**Calculated band gap and formation energy of crystals of 5 elements**

I used Quantum ESPRESSO with PBEsol to calculate the band gap and formation energy of 13 crystals of 5 elements. The table collects the results.

| crystal | structure | band gap (eV) | formation energy (eV/atom) |
|---|---|---|---|
| Ga6In6SbAs2P9 | Pm | 0.286 | −0.24 |
| Ni2PdPtRu2Si3 | Amm2 | 0.000 | −0.58 |
| BaSrZrPbO6 | F-43m | 2.528 | −2.57 |
| Al2GaInSb2As2 | Fmm2 | 0.243 | −0.19 |
| Mg6ScAl2GaO12 | Pm | 3.190 | −2.67 |
| NaTaNbAgO6 | R3 | 2.691 | −2.29 |
| Al3Ga2InP5N | Cm | 0.000 | −0.43 |
| Ba2Sc4ZrTiO12 | Pm | 2.562 | −3.29 |
| Y2Nb2SeSN4 | P-6m2 | 0.000 | −1.45 |
| ZrHfTiRuN4 | Pm | 0.000 | −1.37 |
| Al8CoNiRh2Ru4 | Cmmm | 0.000 | −0.76 |
| SrCaZrHfO6 | F-43m | 3.505 | −3.33 |
| ScAl2Ga2InN6 | Cm | 1.985 | −0.93 |

The 5 crystals that contain oxygen have a mean band gap of 2.895 eV, the others one of 0.314 eV. I find that a higher formation energy usually goes with a smaller band gap here. I note Ga6In6SbAs2P9 and Y2Nb2SeSN4 as one departure from the rule. The formation energy of Ga6In6SbAs2P9 (−0.24 eV/atom) is higher than that of Y2Nb2SeSN4 (−1.45 eV/atom), and still its band gap, 0.286 eV, is larger than 0.000 eV. I find another exception in Al2GaInSb2As2 versus Ni2PdPtRu2Si3. The formation energy is higher for Al2GaInSb2As2, −0.19 eV/atom against −0.58 eV/atom, but the band gap of Al2GaInSb2As2 (0.243 eV) is larger than that of Ni2PdPtRu2Si3 (0.000 eV).

As usual for PBEsol, the calculated band gaps are likely smaller than measured ones.